### The elastic constant C12, elastic constant C11 and mean nearest-neighbour distance of crystals that contain zirconium

The following table summarises calculated elastic constant C12, elastic constant C11 and mean nearest-neighbour distance for 8 crystals that contain zirconium, obtained with r2SCAN+rVV10 in VASP 6.6.1.

\begin{tabular}{lrrrr}
\hline
crystal & structure & C12 (GPa) & C11 (GPa) & mean nearest-neighbour distance (Å) \\
\hline
ZrO2 & fluorite & 111.1 & 563.7 & 2.20 \\
ZrGeN2 & R-3m & 84.7 & 323.9 & 2.29 \\
ZrS2 & P6\_3mc & 29.4 & 141.1 & 2.57 \\
ZrHfSeS3 & P3m1 & 28.4 & 142.0 & 2.57 \\
ZrNi3 & Cu3Au type & 146.9 & 274.0 & 2.62 \\
ZrSi & rock salt & 41.9 & 270.6 & 2.70 \\
ZrCd3 & Cu3Au type & 80.4 & 111.8 & 3.09 \\
ZrIn3 & Cu3Au type & 74.5 & 105.3 & 3.15 \\
\hline
\end{tabular}

Sorting the crystals by mean nearest-neighbour distance reveals a general tendency for the elastic constant C11 to be lower where the mean nearest-neighbour distance is larger. The trend does not hold for every pair. For ZrSi the mean nearest-neighbour distance is 2.70 Å, larger than the 2.57 Å of ZrS2, but the elastic constant C11 of ZrSi is 270.6 GPa, which is higher than the 141.1 GPa found for ZrS2. Among all entries, the largest mean nearest-neighbour distance is found for ZrIn3 and the smallest mean nearest-neighbour distance for ZrO2, with values of 3.15 Å and 2.20 Å respectively.